Each of the 8 cadmium-doped crystals below appears with its substitution energy and distance to the site's neighbours, computed with PBEsol in VASP.

```json
[
  {"crystal": "Lu2MgS4", "crystal structure": "spinel", "defect": "Cd-doped, cell of 28 atoms", "substitution energy (eV)": 1.62, "mean distance to neighbours (Å)": 2.5169},
  {"crystal": "Mg2Sc", "crystal structure": "P6_3/mmc", "defect": "Cd-doped, cell of 24 atoms", "substitution energy (eV)": -0.35, "mean distance to neighbours (Å)": 3.1709},
  {"crystal": "ZnSiAs2", "crystal structure": "I-42d", "defect": "Cd-doped, cell of 32 atoms", "substitution energy (eV)": 0.43, "mean distance to neighbours (Å)": 2.5711},
  {"crystal": "LiTlNi2", "crystal structure": "P6_3/mmc", "defect": "Cd-doped, cell of 24 atoms", "substitution energy (eV)": 0.46, "mean distance to neighbours (Å)": 2.5591},
  {"crystal": "Al4CuPt", "crystal structure": "R-3m", "defect": "Cd-doped, cell of 24 atoms", "substitution energy (eV)": 1.21, "mean distance to neighbours (Å)": 2.6308},
  {"crystal": "Ga2InCuO4", "crystal structure": "P-6m2", "defect": "Cd-doped, cell of 32 atoms", "substitution energy (eV)": 3.48, "mean distance to neighbours (Å)": 2.2001},
  {"crystal": "InSe", "crystal structure": "Pnnm", "defect": "Cd-doped, cell of 32 atoms", "substitution energy (eV)": 0.68, "mean distance to neighbours (Å)": 2.7337},
  {"crystal": "GaBi", "crystal structure": "zinc blende", "defect": "Cd-doped, cell of 32 atoms", "substitution energy (eV)": 0.22, "mean distance to neighbours (Å)": 2.8245}
]
```

For substitution energy, the extremes are Cd-doped Ga2InCuO4 with 3.48 eV and Cd-doped Mg2Sc with −0.35 eV. Across the table, distance to the site's neighbours and substitution energy tend to move in opposite directions: where the distance to the site's neighbours is larger, the substitution energy is mostly lower. Compared with Cd-doped LiTlNi2, Cd-doped Al4CuPt has the larger distance to the site's neighbours (2.6308 Å against 2.5591 Å), but its substitution energy, 1.21 eV, is higher than the 0.46 eV of Cd-doped LiTlNi2.

For these neutral defects, the energies assume that atoms are exchanged with the pure elements.